Table of band gaps for crystals that contain potassium

This table gives band gaps for 8 crystals that contain potassium. The values are not measured. They were calculated with LDA, using FLEUR. Before these calculations, the structures had been relaxed with PBEsol, which is a different method. The column with the mean atomic mass was not calculated. It is obtained from the formula of each crystal.

```
crystal    structure  mean atomic mass (u)  band gap (eV)
KNbO3            R3m                    36           2.11
K2NaInF6       Fm-3m                    33           5.21
K2Hg2BiSb      P-6m2                   135           0.00
KGaIn2         F-43m                    85           0.00
K4SnTe4        P-43m                    87           0.69
KBiS2           R-3m                    78           1.35
K2NaAlF6       Fm-3m                    24           6.81
KLuTe2          R-3m                   117           1.10
```

The band gap and the mean atomic mass tend to move in opposite directions: a larger band gap usually goes with a lower mean atomic mass. KLuTe2 and KGaIn2 do not follow this tendency. KLuTe2 has the larger band gap (1.10 eV against 0.00 eV), but its mean atomic mass is higher (117 u against 85 u).